The table below lists the minimum direct gaps of 9 crystals that contain selenium, as calculated with r2SCANh in VASP. Relaxation of the crystal structures was carried out in advance with PBE. The mean atomic mass given in the table is not a result of the calculations but follows directly from the formula.

| crystal | structure | mean atomic mass (u) | minimum direct gap (eV) |
|---|---|---|---|
| Pb2TeSe | P3m1 | 155 | 1.786 |
| MgHg4Te4Se | I-4 | 142 | 0.504 |
| Y4Sb2Se3 | P-43m | 93 | 0.586 |
| Zn2TeSe | P3m1 | 84 | 1.496 |
| ZrTiSe4 | P2_1 | 76 | 1.130 |
| Mn4TeSe3 | Pmm2 | 73 | 1.691 |
| GeSe4C | Cc | 67 | 2.024 |
| MgZn2Se2S | P-3m1 | 58 | 1.815 |
| K5LiSe3 | P-62m | 49 | 2.345 |

The minimum direct gap ranges from 0.504 eV for MgHg4Te4Se to 2.345 eV for K5LiSe3. Crystals with a larger minimum direct gap tend, on the whole, to have a lower mean atomic mass. Pb2TeSe departs from this tendency. Its minimum direct gap is larger than that of ZrTiSe4 (1.786 eV against 1.130 eV), yet its mean atomic mass is higher (155 u against 76 u). For Pb2TeSe and MgZn2Se2S the minimum direct gap is practically the same (1.786 eV and 1.815 eV), whereas the mean atomic mass is not (155 u and 58 u).